For 12 crystals that contain platinum, the following table gives the formation energy and bulk modulus. All values were calculated with PET-OMat-S, using UPET.

```
crystal       structure  formation energy (eV/atom)  bulk modulus (GPa)
Fe3Ni5Pt8          Amm2                       -0.16                 195
PdPtS2           I4_122                       -0.42                 102
Co5Pt3Si8            Cm                       -0.59                 183
Mn2Fe2Ni3Pt9     I4/mmm                       -0.28                 159
Ti2Ni2PtSi       P2_1/m                       -0.69                 170
SrPdPt             Imma                       -0.76                  95
Zr2TiPtSi4           Pm                       -0.68                 141
Fe6Co6NiPt         P4mm                       -0.04                 173
MnFe2CoPt2         P2/m                       -0.14                 188
BaSrPt2AsP         P3m1                       -1.01                  74
GdFePt             Imma                       -0.63                 127
ZnInPt             Imma                       -0.34                 103
```

Of all the crystals listed, Fe6Co6NiPt has the highest formation energy (-0.04 eV/atom) and BaSrPt2AsP the lowest (-1.01 eV/atom). By and large, formation energy and bulk modulus rise together in this table, with a higher formation energy usually meaning a higher bulk modulus. An exception is PdPtS2: its formation energy is higher than that of Ti2Ni2PtSi (-0.42 eV/atom against -0.69 eV/atom), yet its bulk modulus is lower (102 GPa against 170 GPa). The mean formation energy is -0.25 eV/atom for the 5 crystals that contain iron and -0.64 eV/atom for the rest of the table.